Films that contain ruthenium: mean nearest-neighbour distance, surface energy and density of states near the Fermi level

The table below lists the mean nearest-neighbour distance, surface energy and density of states near the Fermi level of 15 films that contain ruthenium, calculated with PBE in the unnamed plane-wave code.

```
crystal              crystal structure    film  mean nearest-neighbour distance (Å)  surface energy (J/m²)  DOS within 0.2 eV of the Fermi level (states/eV per atom)
PtRu2(001)                        Immm  16.5 Å                               2.6538                    3.2                                                       1.34
IrRu2(001)                        C2/m   6.2 Å                               2.6214                    3.1                                                       1.42
Mn2Ru3(001)                       Immm  13.3 Å                               2.5683                    2.7                                                       1.30
NiRu3(110)                      Cmc2_1  13.5 Å                               2.5619                    3.0                                                       1.33
Ti3Ta3Cu2Ru4(10-10)              P-3m1   7.6 Å                               2.5570                    2.3                                                       0.86
NiRu5(100)                      Pmn2_1   6.8 Å                               2.5249                    3.0                                                       1.47
Al2CoRu(110)                   Heusler   6.2 Å                               2.5121                    2.3                                                       1.01
CoNiRuGe6(11-20)                  P3m1   4.1 Å                               2.4104                    0.9                                                       0.61
ZrNiRuSi2(100)                   I-4m2   5.8 Å                               2.4048                    2.3                                                       0.79
NiRu2Si6(100)                     Immm   7.7 Å                               2.3421                    1.3                                                       0.41
La2CoRuO6(010)                  P2_1/c   8.6 Å                               2.0590                    1.1                                                       0.54
RuBiO3(11-20)                      R3c   8.7 Å                               2.0567                    0.8                                                       0.70
Na2CoRuO4(010)                    C2/m   7.6 Å                               2.0405                    1.0                                                       0.44
LuRuB4(010)                       Pbam   5.7 Å                               1.9226                    2.9                                                       0.38
Ni3RuN(010)                       C2/m  11.8 Å                               1.8765                    2.2                                                       1.00
```

PtRu2(001) came out with the highest surface energy, 3.2 J/m², while RuBiO3(11-20) had the lowest surface energy, 0.8 J/m². In most cases, the crystals with the higher surface energy also showed the higher density of states near the Fermi level. Comparing LuRuB4(010) with RuBiO3(11-20) gave an exception. LuRuB4(010) had a higher surface energy, 2.9 J/m² against 0.8 J/m², and still a density of states near the Fermi level that was lower, 0.38 states/eV per atom against 0.70 states/eV per atom. We split the table into the 3 crystals that contain oxygen and the rest. Their mean surface energies were 1.0 J/m² and 2.4 J/m².